## Crystals that contain indium: minimum direct gap, volume per atom and effective electron mass

The table below covers 11 crystals that contain indium. The minimum direct gap, volume per atom and effective electron mass in it were calculated with PBE+D3, using CP2K.

<table>
<tr><th>crystal</th><th>structure</th><th>minimum direct gap (eV)</th><th>volume per atom (Å³)</th><th>electron mass (mₑ)</th></tr>
<tr><td>Al3In2Sb4As</td><td>Imm2</td><td>0.4</td><td>30.668</td><td>0.043</td></tr>
<tr><td>AlInCu2Te4</td><td>I-4</td><td>0.4</td><td>28.939</td><td>0.052</td></tr>
<tr><td>Al3InSb2As2</td><td>Pmm2</td><td>0.4</td><td>27.786</td><td>0.067</td></tr>
<tr><td>In2SeS</td><td>P-3m1</td><td>0.4</td><td>28.521</td><td>0.091</td></tr>
<tr><td>AlGa2InS6</td><td>R3</td><td>1.0</td><td>19.172</td><td>0.099</td></tr>
<tr><td>InAlN2</td><td>R3m</td><td>0.5</td><td>13.172</td><td>0.115</td></tr>
<tr><td>GaInO3</td><td>Cm</td><td>1.1</td><td>12.453</td><td>0.162</td></tr>
<tr><td>GaInS2</td><td>P-3m1</td><td>0.9</td><td>24.386</td><td>0.164</td></tr>
<tr><td>AlGa2InS6</td><td>Cm</td><td>1.2</td><td>20.304</td><td>0.165</td></tr>
<tr><td>In2Si2O7</td><td>C2/m</td><td>2.6</td><td>12.326</td><td>0.354</td></tr>
<tr><td>InCuCl4</td><td>C2/m</td><td>0.3</td><td>23.499</td><td>0.595</td></tr>
</table>

If you sort by minimum direct gap, the volume per atom mostly goes down, so a larger minimum direct gap tends to come with a smaller volume per atom. Against the trend, Al3In2Sb4As has a larger minimum direct gap than InCuCl4, 0.4 eV against 0.3 eV, and a volume per atom that is larger, 30.668 Å³ against 23.499 Å³. The minimum direct gap spans from 0.3 eV for InCuCl4 up to 2.6 eV for In2Si2O7.